Computed density of states near the Fermi level, surface energy and work function in films with (100) faces

Here we consider 13 films with (100) faces and report their density of states near the Fermi level, surface energy and work function, which were calculated at the PBE level with GPAW.

```
crystal	crystal structure	film	DOS within 0.2 eV of the Fermi level (states/eV per atom)	surface energy (J/m²)	work function (eV)
AlSb(100)	I-4m2	13.7 Å	0.4	0.440	4.1
TaV(100)	Cmmm	9.6 Å	1.1	2.371	3.7
GaAu(100)	Pnma	15.5 Å	0.3	0.775	4.3
YB4(100)	P4/mbm	3.5 Å	0.3	1.998	3.5
Co2NiSi6(100)	Immm	3.8 Å	0.5	1.515	4.7
PdIr4(100)	C2/m	7.9 Å	1.3	2.487	5.3
TaMo(100)	Cmmm	8.1 Å	1.2	3.147	3.9
HfW(100)	Cmmm	8.3 Å	1.2	2.191	3.6
NiCuAgSn(100)	Pmn2_1	4.5 Å	0.6	0.823	4.3
TiSi(100)	Cmmm	3.6 Å	1.2	1.611	3.7
TiPt(100)	Pmma	11.6 Å	1.2	1.813	4.2
NbW2Mo2(100)	C2/m	6.5 Å	1.0	3.478	4.3
NbW(100)	Cmmm	6.5 Å	1.8	3.420	3.9
```

The work function ranges from 3.5 eV for YB4(100) to 5.3 eV for PdIr4(100). The surface energy does not follow the work function in any recognizable way across these crystals.